**The volume per atom and density of crystals of space group P-3m1 from calculation**

Below are the volume per atom and density of 16 crystals of space group P-3m1. They were calculated, not measured. The method was r2SCAN, and the program was the unnamed code. The mean atomic mass depends only on the formula. It is not an output of the calculations.

| crystal | volume per atom (Å³) | mean atomic mass (u) | density (g/cm³) |
|---|---|---|---|
| Be2C3 | 7.2 | 10.81 | 2.48 |
| Al2O3 | 11.7 | 20.39 | 2.88 |
| Ga2C3 | 11.2 | 35.10 | 5.22 |
| Ga2O3 | 10.6 | 37.49 | 5.87 |
| Nb2H3 | 8.8 | 37.77 | 7.17 |
| Ge2P3 | 19.3 | 47.64 | 4.10 |
| B2As3 | 15.2 | 49.28 | 5.39 |
| In2O3 | 12.3 | 55.53 | 7.47 |
| Cd3C2 | 15.8 | 72.25 | 7.61 |
| Sn3O2 | 21.9 | 77.63 | 5.88 |
| Os2C3 | 10.4 | 83.30 | 13.32 |
| Sn3P2 | 24.2 | 83.62 | 5.73 |
| Ba3P2 | 35.9 | 94.79 | 4.39 |
| GeSn2 | 31.0 | 103.35 | 5.53 |
| GeSb4Te7 | 33.0 | 121.07 | 6.09 |
| Ta3N | 14.7 | 139.21 | 15.70 |

The largest volume per atom in the table belongs to Ba3P2, with 35.9 Å³. The smallest belongs to Be2C3, with 7.2 Å³. Crystals with a larger volume per atom mostly have a higher mean atomic mass as well. Ge2P3 and Os2C3 go against this tendency. Ge2P3 has the larger volume per atom, 19.3 Å³ against 10.4 Å³. Yet its mean atomic mass is lower, 47.64 u against 83.30 u. The tendency also fails for Sn3O2 relative to Ta3N. Here Sn3O2 is the crystal with the larger volume per atom, 21.9 Å³ as opposed to 14.7 Å³. Its mean atomic mass, however, is lower than that of Ta3N, with 77.63 u as opposed to 139.21 u. The series Al2O3 11.7 Å³, Ga2O3 10.6 Å³, In2O3 12.3 Å³ follows one group of the periodic table downward. The volume per atom shows no steady trend along it. The 3 crystals that contain germanium have a mean volume per atom of 27.8 Å³. The others have a mean of 15.4 Å³.